In VASP 6.6.1, with PBEsol, the shear modulus and bulk modulus were calculated for 10 crystals of two elements, and the table reports the results. The column of mean atomic mass needs no calculation, since it follows from the formula.

```
crystal  structure  mean atomic mass (u)  shear modulus (GPa)  bulk modulus (GPa)
LaH3         Fm-3m                 35.48                   30               85.71
MoO3          Cmcm                 35.99                   54              114.58
ZnSe     NiAs type                 72.18                   12               82.37
RhRu3        P-6m2                101.53                  188              334.38
CaZn5       P6/mmm                 61.16                   47               72.98
Si3Ge         P3m1                 39.22                   59               87.54
PtAs2         C2/c                114.97                   53              103.56
SiC            R3m                 20.05                  186              221.60
PtBi2         Pa-3                204.35                   30               95.44
TiPt2         Cmmm                146.01                  106              244.37
```

At 188 GPa, the shear modulus of RhRu3 is the highest in the set. That of ZnSe, 12 GPa, is the lowest. In general, a higher shear modulus goes with a higher bulk modulus in this table. Compare Si3Ge and PtAs2. Although the shear modulus of Si3Ge is higher (59 GPa against 53 GPa), its bulk modulus (87.54 GPa) is lower than the 103.56 GPa of PtAs2.